### Calculated electron affinity, mean nearest-neighbour distance, surface energy and ionisation energy of films that contain oxygen

Take 8 films that contain oxygen. Their electron affinity, mean nearest-neighbour distance, surface energy and ionisation energy, as listed below, were obtained from PBEsol calculations in Quantum ESPRESSO 7.5.

```
crystal         crystal structure    film  electron affinity (eV)  mean nearest-neighbour distance (Å)  surface energy (J/m²)  ionisation energy (eV)
WO3(100)                   P4/ncc  10.5 Å                     7.1                                 1.78                   0.91                   8.617
HfSnO4(010)                P2_1/m   6.9 Å                     4.1                                 1.99                   1.24                   6.834
ZnCdO2(11-20)                 R3m   6.7 Å                     4.9                                 1.96                   0.75                   5.788
MgZn2CdO4(010)               Amm2   7.8 Å                     5.5                                 1.91                   2.44                   5.563
La2SO2(10-11)               P-3m1   9.3 Å                     2.0                                 2.47                   0.61                   4.870
LiCoSeO(11-20)                R3m   4.7 Å                     4.3                                 1.96                   0.99                   4.355
Mg3ZnO4(010)                 C2/m   4.5 Å                     3.6                                 2.03                   2.21                   4.318
Li2CdSiO4(100)               C2/m  14.4 Å                     1.0                                 1.89                   0.63                   2.729
```

WO3(100) has the highest ionisation energy here, 8.617 eV. Li2CdSiO4(100) has the lowest, 2.729 eV. Put the ionisation energy next to the electron affinity. Where the ionisation energy is higher, the electron affinity is mostly larger as well. HfSnO4(010) and MgZn2CdO4(010) break the pattern. The ionisation energy of HfSnO4(010) is higher: 6.834 eV against 5.563 eV. But its electron affinity is smaller: 4.1 eV against 5.5 eV.